The 16 crystals of space group R3m in the table were treated with PBE in PySCF 2.15.1, and their band gaps are given as calculated. All structures were first relaxed with PBEsol and then used for these calculations. The mean atomic mass requires no calculation, since the formula alone fixes it. Some of the crystals considered exist only on paper, and calculations of this kind cannot show whether all of them can be made.

| crystal | mean atomic mass (u) | band gap (eV) |
|---|---|---|
| BaSrTi2O6 | 41.7 | 2.096 |
| BaSrZr2O6 | 50.3 | 3.312 |
| AlInP2 | 50.9 | 1.415 |
| ZrSnO3 | 51.6 | 2.776 |
| GaAlAs2 | 61.6 | 0.850 |
| Al2SbAs | 62.7 | 0.458 |
| BaSrHf2O6 | 67.8 | 3.698 |
| AlIn4AsP4 | 68.5 | 0.575 |
| AlInSbP | 73.6 | 0.000 |
| CuAgBr2 | 82.8 | 0.432 |
| CdSnAsP | 84.3 | 0.000 |
| In2SbP | 95.6 | 0.000 |
| TaGe2Sb | 112.0 | 0.000 |
| Tl3SbS3 | 118.7 | 1.172 |
| SiPbSb2 | 119.7 | 0.000 |
| TlBiTeSe | 155.0 | 0.202 |

Crystals with a larger band gap tend to have a lower mean atomic mass. One departure from this trend concerns Tl3SbS3 and AlInSbP. Although the band gap of Tl3SbS3 is larger (1.172 eV versus 0.000 eV), its mean atomic mass is higher (118.7 u versus 73.6 u).

BaSrHf2O6 and AlInP2 also break the trend: the band gap of BaSrHf2O6 is larger, at 3.698 eV compared with 1.415 eV, yet its mean atomic mass is higher, at 67.8 u compared with 50.9 u. The band gap increases steadily down the group in BaSrTi2O6 2.096 eV, BaSrZr2O6 3.312 eV, BaSrHf2O6 3.698 eV. Splitting the table into the 4 crystals that contain oxygen and the rest gives a mean band gap of 2.970 eV for the first group and 0.425 eV for the second.